Below are the distance to the site's neighbours, change in volume per atom and gap between filled and empty levels of 9 point defects in crystals that contain iodine. All values come from PBE+D3(BJ) calculations run in the unnamed plane-wave code.

| crystal | crystal structure | defect | mean distance to neighbours (Å) | change in volume (%) | gap between filled and empty levels (eV) |
|---|---|---|---|---|---|
| BiI | C2/m | 12.5% Te | 2.9713 | -2.37 | 0.0 |
| Sb2SeSI2 | P2_1/m | 12.5% Pb | 3.0945 | 0.60 | 0.0 |
| PbI2 | P6_3mc | Cu-doped, cell of 24 atoms | 2.9282 | -3.08 | 0.2 |
| CdPbI4 | P3m1 | Au-doped, cell of 24 atoms | 3.0165 | -0.15 | 0.1 |
| MnPbI4 | R-3m | Cl-doped, cell of 24 atoms | 2.6526 | -1.39 | 1.3 |
| SbI3 | R-3 | Pb-doped, −0.5% biaxial strain in the (0001) plane, cell of 32 atoms | 3.1641 | -0.10 | 0.0 |
| NbI2O | C2 | 12.5% Ta | 1.9429 | -0.11 | 0.7 |
| Bi2TeI | R-3m | P-doped, cell of 32 atoms | 2.7506 | -2.23 | 0.0 |
| SbI3Cl8 | P-1 | O-doped, cell of 36 atoms | 1.8466 | -1.47 | 0.4 |

On the whole, the distance to the site's neighbours goes down as the gap between filled and empty levels goes up: where the gap between filled and empty levels is larger, the distance to the site's neighbours is mostly smaller. For Au-doped CdPbI4 against P-doped Bi2TeI it works the other way: the larger gap between filled and empty levels belongs to Au-doped CdPbI4 (0.1 eV against 0.0 eV), but the distance to the site's neighbours of Au-doped CdPbI4 is larger (3.0165 Å against 2.7506 Å).